### Calculated density of states near the Fermi level and defect formation energy of oxygen vacancies

The table below lists the density of states near the Fermi level and defect formation energy of 8 oxygen vacancies, which we calculate with PBE in the unnamed code.

| crystal | crystal structure | defect | DOS within 0.4 eV of the Fermi level (states/eV per atom) | defect formation energy (eV) |
|---|---|---|---|---|
| Ba2ZrNbO6 | P4/mmm | O vacancy (next to 1 Nb and 1 Zr), cell of 29 atoms | 0.3 | 6.2 |
| BaNb2PbO6 | P4/mmm | O vacancy (site 2 of 2), cell of 29 atoms | 0.3 | 4.8 |
| V3Al3C4O4 | Pm | O vacancy (next to 3 V), cell of 27 atoms | 0.4 | 4.6 |
| Ba2YCu3O8 | P4/mmm | O vacancy (site 3 of 3), cell of 27 atoms | 0.4 | -0.2 |
| Ti2VWO8 | Cmm2 | O vacancy (site 1 of 4), cell of 23 atoms | 0.4 | 4.8 |
| BaSrRu2O6 | Imm2 | O vacancy (site 1 of 3), cell of 29 atoms | 0.6 | 3.3 |
| CuO | P4_2/mmc | O vacancy, cell of 31 atoms | 0.6 | 1.9 |
| CdCu3O4 | P3m1 | O vacancy (site 3 of 4), cell of 31 atoms | 0.8 | 0.9 |

The defect formation energy is highest for the O vacancy in Ba2ZrNbO6, at 6.2 eV, and lowest for the O vacancy in Ba2YCu3O8, at -0.2 eV. The table shows a general tendency for the defect formation energy to decrease as the density of states near the Fermi level increases, although not in every case. An exception is the O vacancy in BaSrRu2O6: its density of states near the Fermi level of 0.6 states/eV per atom is higher than that of the O vacancy in Ba2YCu3O8 (0.4 states/eV per atom), while its defect formation energy of 3.3 eV is higher than that of the O vacancy in Ba2YCu3O8 (-0.2 eV). For the crystals that contain copper, 3 in number, the mean defect formation energy is 0.9 eV, while the remaining crystals average 4.7 eV.

Only neutral defects appear, and the reference for exchanged atoms is the pure elements.